Crystals of the Cu3Au type: Debye temperature, lattice parameter a and minimum optical phonon frequency

The data cover 10 crystals of the Cu3Au type. For each one the table gives the Debye temperature, lattice parameter a and minimum optical phonon frequency. We calculated them with PET-OMAD-S, using UPET 0.3.1.

| crystal | elastic Debye temperature (K) | a (Å) | min. optical phonon at Γ (cm⁻¹) |
|---|---|---|---|
| Sc3In | 342.0 | 4.4568 | 144.8 |
| ZrIr3 | 383.3 | 3.9319 | 137.6 |
| TaIr3 | 417.1 | 3.8823 | 135.8 |
| TiIr3 | 430.4 | 3.8310 | 131.0 |
| HfIr3 | 361.8 | 3.9215 | 131.0 |
| AuPd3 | 228.7 | 3.9255 | 125.1 |
| ZnPt3 | 266.0 | 3.8726 | 110.8 |
| Ag3Hg | 215.7 | 4.1214 | 95.2 |
| CdAu3 | 138.2 | 4.1177 | 71.1 |
| LaBi3 | 105.6 | 4.9622 | 64.7 |

The Debye temperature is highest for TiIr3 and lowest for LaBi3. The values are 430.4 K and 105.6 K. The table shows a trend. Where the Debye temperature is higher, the minimum optical phonon frequency is mostly higher.

Compare TiIr3 and Sc3In. TiIr3 has the higher Debye temperature, 430.4 K against 342.0 K. But its minimum optical phonon frequency is lower, 131.0 cm⁻¹ against 144.8 cm⁻¹. 4 crystals in the table contain iridium. Their mean Debye temperature is 398.1 K, against 216.0 K for the rest. The Debye temperature decreases step by step down the group: TiIr3 430.4 K, ZrIr3 383.3 K, HfIr3 361.8 K.